Crystals that contain palladium: calculated formation energy and volume per atom

Below, 8 crystals that contain palladium are listed together with their formation energy and volume per atom, which were obtained from PET-OMat-S calculations in UPET 0.3.1. The values of mean atomic mass were obtained from the formula, not from the calculations.

```
crystal      structure  formation energy (eV/atom)  volume per atom (Å³)  mean atomic mass (u)
Fe3CoCuPd         Amm2                      0.0411                  12.3                    66
NiPdGe        P6_3/mmc                     -0.2285                  13.8                    79
Cu2PdRh3         P-62m                      0.0871                  13.7                    90
InAu2PdSn         P3m1                     -0.2187                  21.6                   147
Pd3PtSi2Ge2     Cmc2_1                     -0.5018                  15.9                    89
LiAl2AgPd4        R-3m                     -0.6658                  14.6                    74
NiPd2PtSi2        P3m1                     -0.5459                  14.6                    87
NiPdSn2         P2_1/m                     -0.3519                  18.6                   101
```

The largest volume per atom in the table is found for InAu2PdSn (21.6 Å³), the smallest for Fe3CoCuPd (12.3 Å³). Crystals with a higher mean atomic mass tend to have a larger volume per atom as well. An exception is found in Cu2PdRh3 and LiAl2AgPd4: the mean atomic mass of Cu2PdRh3 is higher (90 u against 74 u), yet its volume per atom is smaller (13.7 Å³ against 14.6 Å³).